## Table of transverse speed of sound and elastic constant C33 for crystals of space group P4/mmm

Listed here are transverse speed of sound and elastic constant C33 for 19 crystals of space group P4/mmm. The values were obtained from calculations with MACE-MPA-0 in MACE.

| crystal | transverse speed of sound (km/s) | C33 (GPa) |
|---|---|---|
| ErBi2ClO4 | 1.92 | 71 |
| CsTlI2 | 1.04 | 26 |
| HfNbN2 | 2.93 | 546 |
| NaPb | 1.34 | 28 |
| V13Ni3 | 2.90 | 261 |
| GaAuTeSe | 1.76 | 109 |
| CsNaNb2O6 | 4.22 | 326 |
| Ba2LaVCu2O8 | 2.95 | 117 |
| Y3Zn2Pd | 2.27 | 88 |
| Nb2MnFe | 2.87 | 302 |
| Al4CoNi2Pt | 2.91 | 214 |
| TaCo2Rh | 3.24 | 374 |
| Sr2TiNbO6 | 4.14 | 319 |
| CoNi6Sn | 3.06 | 249 |
| VCrCN | 4.76 | 612 |
| Sc2PI3 | 2.33 | 125 |
| Co2NiRu | 3.45 | 334 |
| TiAl | 4.30 | 172 |
| ZnNiRu2 | 2.28 | 220 |

At the top of the range in elastic constant C33 stands VCrCN with 612 GPa. At the bottom stands CsTlI2 with 26 GPa. Crystals with a higher elastic constant C33 mostly have a higher transverse speed of sound as well.

An exception is seen for HfNbN2 and TiAl: HfNbN2 has the higher elastic constant C33 of the two (546 GPa against 172 GPa), yet its transverse speed of sound is lower (2.93 km/s against 4.30 km/s). A further exception is given by Nb2MnFe and Ba2LaVCu2O8: the elastic constant C33 of Nb2MnFe is higher (302 GPa against 117 GPa), yet its transverse speed of sound is lower (2.87 km/s against 2.95 km/s). The mean elastic constant C33 is 373 GPa for the 4 crystals that contain niobium and 200 GPa for all others.